For 9 crystals that contain oxygen, the band gap, volume per atom and formation energy were calculated with PBE. The calculations were run in the unnamed code, and the results are collected in the table below.

```json
[
  {"crystal": "Ge2N2O", "structure": "Cmc2_1", "band gap (eV)": 2.549, "volume per atom (Å³)": 14.29, "formation energy (eV/atom)": -0.499},
  {"crystal": "CdCuPb2O4", "structure": "P4/mmm", "band gap (eV)": 0.000, "volume per atom (Å³)": 17.20, "formation energy (eV/atom)": -0.736},
  {"crystal": "Mg3SnO", "structure": "Pm-3m", "band gap (eV)": 0.000, "volume per atom (Å³)": 16.94, "formation energy (eV/atom)": -1.026},
  {"crystal": "Na2V2S3O3", "structure": "R3m", "band gap (eV)": 0.000, "volume per atom (Å³)": 14.93, "formation energy (eV/atom)": -1.383},
  {"crystal": "Li2GaInO4", "structure": "P-3m1", "band gap (eV)": 2.048, "volume per atom (Å³)": 12.53, "formation energy (eV/atom)": -1.656},
  {"crystal": "NaCa2Sb3O10", "structure": "P4/mmm", "band gap (eV)": 0.000, "volume per atom (Å³)": 14.38, "formation energy (eV/atom)": -1.702},
  {"crystal": "LuYTi2O6", "structure": "P4/mmm", "band gap (eV)": 0.000, "volume per atom (Å³)": 11.65, "formation energy (eV/atom)": -2.868},
  {"crystal": "SrCaScVO6", "structure": "I-4", "band gap (eV)": 1.538, "volume per atom (Å³)": 12.07, "formation energy (eV/atom)": -2.937},
  {"crystal": "BaSrTi2O6", "structure": "I4mm", "band gap (eV)": 1.876, "volume per atom (Å³)": 12.82, "formation energy (eV/atom)": -3.114}
]
```

The formation energy ranges from −3.114 eV/atom for BaSrTi2O6 to −0.499 eV/atom for Ge2N2O. In general, the formation energy rises with the volume per atom, though not in every case. The tendency does not hold for Mg3SnO and Ge2N2O: Mg3SnO has the larger volume per atom, 16.94 Å³ against 14.29 Å³, but a lower formation energy, −1.026 eV/atom against −0.499 eV/atom. BaSrTi2O6 and LuYTi2O6 likewise do not follow the tendency. With 12.82 Å³, BaSrTi2O6 has a larger volume per atom than LuYTi2O6, which reaches 11.65 Å³. The formation energy of BaSrTi2O6 is nonetheless lower, at −3.114 eV/atom against −2.868 eV/atom. Ge2N2O and NaCa2Sb3O10 have nearly the same volume per atom, at 14.29 Å³ and 14.38 Å³. Their formation energies, however, differ clearly: −0.499 eV/atom and −1.702 eV/atom.

With PBE, calculated band gaps are usually smaller than the measured values.